Crystals of two elements: density, volume per atom and maximum zone-centre phonon frequency without LO shift

For 11 crystals of two elements, I give the density, volume per atom and maximum zone-centre phonon frequency without LO shift below. These are calculated values, obtained with optB88-vdW as implemented in VASP. Unlike the other columns, the mean atomic mass follows from the formula alone.

| crystal | structure | density (g/cm³) | mean atomic mass (u) | volume per atom (Å³) | max. phonon at Γ, no LO shift (cm⁻¹) |
|---|---|---|---|---|---|
| SiC | wurtzite | 3.17 | 20.05 | 10.51 | 815.7 |
| MoS2 | P6_3/mmc | 4.84 | 53.36 | 18.30 | 453.6 |
| WSi2 | P6_222 | 9.66 | 80.00 | 13.76 | 401.4 |
| NbP | I4_1md | 6.32 | 61.94 | 16.28 | 381.8 |
| LiCl | wurtzite | 1.72 | 21.20 | 20.45 | 375.7 |
| Li3As | Fm-3m | 2.77 | 23.94 | 14.34 | 371.1 |
| SiSn | wurtzite | 4.34 | 73.40 | 28.06 | 334.9 |
| NbZn2 | cubic Laves | 8.24 | 74.56 | 15.02 | 323.6 |
| HfIr2 | cubic Laves | 18.43 | 187.64 | 16.90 | 262.5 |
| GeSn | zinc blende | 5.26 | 95.67 | 30.20 | 217.6 |
| FeRh | CsCl type | 9.76 | 79.38 | 13.50 | 175.8 |

Crystals with a higher mean atomic mass mostly have a lower maximum zone-centre phonon frequency without LO shift, though not in every case. WSi2 and Li3As do not fit the tendency. With 80.00 u against 23.94 u, WSi2 has the higher mean atomic mass, while its maximum zone-centre phonon frequency without LO shift of 401.4 cm⁻¹ is higher than the 371.1 cm⁻¹ of Li3As. Likewise, MoS2 and LiCl do not follow the pattern. The higher mean atomic mass belongs to MoS2 (53.36 u vs. 21.20 u for LiCl), while the maximum zone-centre phonon frequency without LO shift of MoS2, 453.6 cm⁻¹, is higher than that of LiCl, 375.7 cm⁻¹.